For this screening we calculated the volume per atom and density of 9 crystals of space group I-4 that contain oxygen using MACE-MPA-0+D3(BJ) as implemented in MACE 0.3.16, and the results are collected in the table. Mean atomic masses are included for reference. They come from the formulas, not from the calculations.

\begin{tabular}{lrrr}
\hline
crystal & mean atomic mass (u) & volume per atom (Å³) & density (g/cm³) \\
\hline
SrZrHfPbO6 & 66.05 & 14.1 & 7.801 \\
ZrHfTiSiO8 & 39.47 & 10.4 & 6.297 \\
CaZrHfPbO6 & 61.30 & 13.6 & 7.470 \\
MgZrHfPbO6 & 59.72 & 13.0 & 7.645 \\
Sc2TaNbO8 & 40.98 & 11.0 & 6.176 \\
LiGeBO4 & 22.05 & 10.2 & 3.608 \\
BaSrZrHfO6 & 59.07 & 14.4 & 6.806 \\
AlPO4 & 20.33 & 15.4 & 2.195 \\
BaZrHfPbO6 & 71.02 & 14.5 & 8.118 \\
\hline
\end{tabular}

As a rule, though not without exceptions, a crystal with a higher density in this table also has a higher mean atomic mass. Not every crystal fits, though. ZrHfTiSiO8 has a density of 6.297 g/cm³ against 6.176 g/cm³ for Sc2TaNbO8, but its mean atomic mass, at 39.47 u, is lower than the 40.98 u of Sc2TaNbO8. To get the density, divide the mean atomic mass by the volume per atom. If the mass is in u and the volume in Å³, a factor of 1.6605 converts the result to g/cm³. BaZrHfPbO6 stands out with the highest density in the table (8.118 g/cm³), and AlPO4 has the lowest density (2.195 g/cm³). The 6 crystals that contain zirconium have a mean density of 7.356 g/cm³, compared with 3.993 g/cm³ for the rest.